Substitution energy and change in volume per atom of germanium-doped crystals

Below you will find 9 germanium-doped crystals with their substitution energy and change in volume per atom, all of them computed with PET-MAD-S 1.6 in UPET.

| crystal | crystal structure | defect | substitution energy (eV) | change in volume (%) |
|---|---|---|---|---|
| AlGa10InAs2P10 | P1 | Ge-doped, cell of 24 atoms | 1.1 | 1.3 |
| Ag3AsS4 | P-43m | Ge-doped, cell of 32 atoms | -1.1 | -0.4 |
| InN | zinc blende | Ge-doped, cell of 32 atoms | -0.7 | -2.3 |
| InHgPt | P3m1 | Ge-doped, cell of 36 atoms | 0.5 | -0.8 |
| SrPtAs | P6_3/mmc | Ge-doped, cell of 24 atoms | 0.5 | 0.3 |
| ZnAl2O4 | spinel | Ge-doped, cell of 28 atoms | 5.6 | 1.3 |
| Al5Ni2 | R-3m | Ge-doped, cell of 28 atoms | 0.4 | 0.1 |
| HfPtSi2 | Pmn2_1 | Ge-doped, cell of 32 atoms | 0.5 | 0.7 |
| Nb3Sb | Pm-3n | Ge-doped, cell of 32 atoms | 0.1 | -0.8 |

Ge-doped ZnAl2O4 has the highest substitution energy in the table, 5.6 eV, and Ge-doped Ag3AsS4 the lowest, -1.1 eV. As a rule, a larger change in volume per atom goes with a higher substitution energy in this table, with some exceptions. This does not hold for Ge-doped Al5Ni2 and Ge-doped InHgPt. Although Ge-doped Al5Ni2 has a larger change in volume per atom, 0.1 % against -0.8 %, its substitution energy of 0.4 eV is lower than the 0.5 eV of Ge-doped InHgPt.

The defects are neutral, and their energies are for atoms exchanged with the pure elements.